Point defects in crystals that contain gallium: outward shift of the neighbours and maximum shift of a host atom

The table holds 11 point defects in crystals that contain gallium with their outward shift of the neighbours and maximum shift of a host atom, all calculated with r2SCAN using VASP.

| crystal | crystal structure | defect | mean outward shift of neighbours (Å) | max. shift of a host atom (Å) |
|---|---|---|---|---|
| Ga5Sb2As3 | R3m | Ga vacancy (site 5 of 5), cell of 29 atoms | −0.328 | 0.402 |
| Ga7Sb2As4P | R3m | Sb-on-As antisite (site 2 of 4), cell of 42 atoms | 0.133 | 0.170 |
| GaInN2 | I-42d | Ga vacancy, cell of 31 atoms | 0.248 | 0.248 |
| AlGaS3 | Cm | Al vacancy (4-fold site), cell of 29 atoms | −0.043 | 0.704 |
| Al2GaN3 | Cm | N vacancy (site 3 of 6), cell of 35 atoms | −0.028 | 0.092 |
| Ga6PN5 | P3m1 | Ga vacancy (site 6 of 6), cell of 35 atoms | 0.288 | 0.297 |
| AlGaPN | P3m1 | Ga vacancy, cell of 35 atoms | 0.275 | 0.461 |
| AlGaIn2P4 | R3m | Al-on-In antisite (site 2 of 2), cell of 32 atoms | −0.132 | 0.152 |
| AlGa4In3P8 | Pm | P vacancy (site 2 of 8), cell of 31 atoms | −0.003 | 0.533 |
| ScZnGaO4 | R3m | Zn vacancy, cell of 27 atoms | 0.175 | 0.210 |
| AlGa3In2As6 | Cm | As-on-In antisite (site 2 of 2), cell of 24 atoms | 0.008 | 0.110 |

- I get the smallest outward shift of the neighbours for the Ga vacancy in Ga5Sb2As3 (−0.328 Å) and the largest outward shift of the neighbours for the Ga vacancy in Ga6PN5 (0.288 Å).
- I find no clear relation between the maximum shift of a host atom and the outward shift of the neighbours in this table.
- Averaged over the 4 crystals that contain nitrogen, the outward shift of the neighbours is 0.196 Å. For the rest it is −0.027 Å.